# Table of ionisation energy and surface energy for films with (100) faces

Listed below are 11 films with (100) faces with their ionisation energy and surface energy, as obtained from PBEsol calculations in the unnamed code.

| crystal | crystal structure | film | ionisation energy (eV) | surface energy (J/m²) |
|---|---|---|---|---|
| Ga3Bi2P(100) | Imm2 | 8.5 Å | 4.424 | 0.440 |
| BaSrCa2Sb2O(100) | I4mm | 4.8 Å | 2.448 | 0.727 |
| In3SbAsP(100) | Imm2 | 8.7 Å | 4.699 | 0.510 |
| Rb2SiI5Br(100) | I4mm | 7.9 Å | 5.694 | 0.079 |
| ScHfTaO6(100) | P4_2nm | 9.6 Å | 7.798 | 1.227 |
| WO3(100) | P4/ncc | 5.2 Å | 8.352 | 0.871 |
| MgZn2Hg2Te5(100) | I-4m2 | 8.9 Å | 5.054 | 0.250 |
| V2CuO6(100) | P-1 | 6.9 Å | 6.700 | 0.335 |
| KNa2AsO4(100) | I-42m | 8.6 Å | 6.256 | 0.548 |
| Al3BiAs2(100) | I-4m2 | 10.4 Å | 4.572 | 0.621 |
| Bi2SO2(100) | Pnnm | 3.8 Å | 5.021 | 0.408 |

At the upper end of the range of surface energy lies ScHfTaO6(100) with 1.227 J/m². At the lower end lies Rb2SiI5Br(100) with 0.079 J/m². From these values, no systematic dependence of the ionisation energy on the surface energy can be identified. The average surface energy differs between the 6 crystals that contain oxygen (0.686 J/m²) and the rest of the table (0.380 J/m²).